## Survey of shear modulus and band gap across crystals that contain hydrogen

We consider 6 crystals that contain hydrogen. Their shear modulus and band gap were computed in the unnamed plane-wave code at the r2SCAN+D4 level and are listed below. The mean atomic mass in the table was not computed. It is fixed by the chemical formula.

```
crystal,structure,shear modulus (GPa),mean atomic mass (u),band gap (eV)
LiH,rock salt,45,4,3.6
NaLi3H4,Pm-3m,34,6,4.1
NaLiH2,P4/mmm,29,8,4.3
Na3LiH4,Pm-3m,25,10,4.1
NaH,rock salt,22,12,4.4
H4NF,P6_3mc,5,6,6.6
```

The shear modulus spans a range from 5 GPa for H4NF to 45 GPa for LiH. An inverse trend is visible. Crystals with a higher shear modulus mostly show a smaller band gap. Compare NaLiH2 and Na3LiH4. The shear modulus of NaLiH2 is higher, at 29 GPa against 25 GPa. Yet its band gap is larger: 4.3 eV against 4.1 eV.